**Bulk modulus, c-axis product of resistivity and mean free path, c-axis Drude plasma energy and heat capacity at 300 K in crystals of space group P4/mmm**

The table holds the bulk modulus, c-axis product of resistivity and mean free path, c-axis Drude plasma energy and heat capacity at 300 K of 15 crystals of space group P4/mmm. All values are my own calculations with PBEsol, run in VASP.

```json
[
  {"crystal": "IrRu", "bulk modulus (GPa)": 372.2, "c-axis product of resistivity and mean free path (×10⁻¹⁶ Ω m²)": 4.060, "c-axis Drude plasma energy (eV)": 9.911, "isobaric heat capacity at 300 K (J/(K·mol of atoms))": 24.6},
  {"crystal": "NbW3", "bulk modulus (GPa)": 288.6, "c-axis product of resistivity and mean free path (×10⁻¹⁶ Ω m²)": 8.884, "c-axis Drude plasma energy (eV)": 7.369, "isobaric heat capacity at 300 K (J/(K·mol of atoms))": 23.9},
  {"crystal": "Ti2CN", "bulk modulus (GPa)": 285.7, "c-axis product of resistivity and mean free path (×10⁻¹⁶ Ω m²)": 8.922, "c-axis Drude plasma energy (eV)": 6.125, "isobaric heat capacity at 300 K (J/(K·mol of atoms))": 17.8},
  {"crystal": "TaW2Mo", "bulk modulus (GPa)": 285.4, "c-axis product of resistivity and mean free path (×10⁻¹⁶ Ω m²)": 9.691, "c-axis Drude plasma energy (eV)": 7.067, "isobaric heat capacity at 300 K (J/(K·mol of atoms))": 24.0},
  {"crystal": "NbIr", "bulk modulus (GPa)": 284.0, "c-axis product of resistivity and mean free path (×10⁻¹⁶ Ω m²)": 6.054, "c-axis Drude plasma energy (eV)": 7.840, "isobaric heat capacity at 300 K (J/(K·mol of atoms))": 24.8},
  {"crystal": "TaCo2Ru", "bulk modulus (GPa)": 283.0, "c-axis product of resistivity and mean free path (×10⁻¹⁶ Ω m²)": 5.691, "c-axis Drude plasma energy (eV)": 5.692, "isobaric heat capacity at 300 K (J/(K·mol of atoms))": 24.3},
  {"crystal": "NbCo2Rh", "bulk modulus (GPa)": 267.8, "c-axis product of resistivity and mean free path (×10⁻¹⁶ Ω m²)": 8.597, "c-axis Drude plasma energy (eV)": 4.979, "isobaric heat capacity at 300 K (J/(K·mol of atoms))": 24.1},
  {"crystal": "TaNbW2", "bulk modulus (GPa)": 259.2, "c-axis product of resistivity and mean free path (×10⁻¹⁶ Ω m²)": 6.561, "c-axis Drude plasma energy (eV)": 8.249, "isobaric heat capacity at 300 K (J/(K·mol of atoms))": 24.3},
  {"crystal": "WMoSi4", "bulk modulus (GPa)": 226.4, "c-axis product of resistivity and mean free path (×10⁻¹⁶ Ω m²)": 41.301, "c-axis Drude plasma energy (eV)": 2.880, "isobaric heat capacity at 300 K (J/(K·mol of atoms))": 21.5},
  {"crystal": "CuPt", "bulk modulus (GPa)": 225.7, "c-axis product of resistivity and mean free path (×10⁻¹⁶ Ω m²)": 8.490, "c-axis Drude plasma energy (eV)": 6.294, "isobaric heat capacity at 300 K (J/(K·mol of atoms))": 24.9},
  {"crystal": "NbWSi4", "bulk modulus (GPa)": 207.3, "c-axis product of resistivity and mean free path (×10⁻¹⁶ Ω m²)": 54.947, "c-axis Drude plasma energy (eV)": 2.288, "isobaric heat capacity at 300 K (J/(K·mol of atoms))": 21.9},
  {"crystal": "ZnPt", "bulk modulus (GPa)": 205.2, "c-axis product of resistivity and mean free path (×10⁻¹⁶ Ω m²)": 7.759, "c-axis Drude plasma energy (eV)": 8.832, "isobaric heat capacity at 300 K (J/(K·mol of atoms))": 24.6},
  {"crystal": "Ti2CuRu", "bulk modulus (GPa)": 181.3, "c-axis product of resistivity and mean free path (×10⁻¹⁶ Ω m²)": 7.863, "c-axis Drude plasma energy (eV)": 4.540, "isobaric heat capacity at 300 K (J/(K·mol of atoms))": 24.2},
  {"crystal": "CuAu", "bulk modulus (GPa)": 171.3, "c-axis product of resistivity and mean free path (×10⁻¹⁶ Ω m²)": 8.612, "c-axis Drude plasma energy (eV)": 8.392, "isobaric heat capacity at 300 K (J/(K·mol of atoms))": 25.1},
  {"crystal": "SrAgO2", "bulk modulus (GPa)": 106.3, "c-axis product of resistivity and mean free path (×10⁻¹⁶ Ω m²)": 696.000, "c-axis Drude plasma energy (eV)": 0.730, "isobaric heat capacity at 300 K (J/(K·mol of atoms))": 23.0}
]
```

I see the c-axis product of resistivity and mean free path and the heat capacity at 300 K moving in opposite directions in most cases: a crystal with a larger c-axis product of resistivity and mean free path usually has a lower heat capacity at 300 K. CuAu does not fit this: its c-axis product of resistivity and mean free path is larger than that of TaCo2Ru (8.612 ×10⁻¹⁶ Ω m² against 5.691 ×10⁻¹⁶ Ω m²), yet its heat capacity at 300 K is higher (25.1 J/(K·mol of atoms) against 24.3 J/(K·mol of atoms)). I see the same kind of exception for CuPt and TaNbW2. With 8.490 ×10⁻¹⁶ Ω m², CuPt has a larger c-axis product of resistivity and mean free path than TaNbW2 with 6.561 ×10⁻¹⁶ Ω m², but its heat capacity at 300 K of 24.9 J/(K·mol of atoms) is higher than the 24.3 J/(K·mol of atoms) of TaNbW2. The c-axis product of resistivity and mean free path hardly differs between NbW3 (8.884 ×10⁻¹⁶ Ω m²) and Ti2CN (8.922 ×10⁻¹⁶ Ω m²), while the heat capacity at 300 K does, 23.9 J/(K·mol of atoms) against 17.8 J/(K·mol of atoms). The heat capacity at 300 K ranges from 17.8 J/(K·mol of atoms) for Ti2CN to 25.1 J/(K·mol of atoms) for CuAu.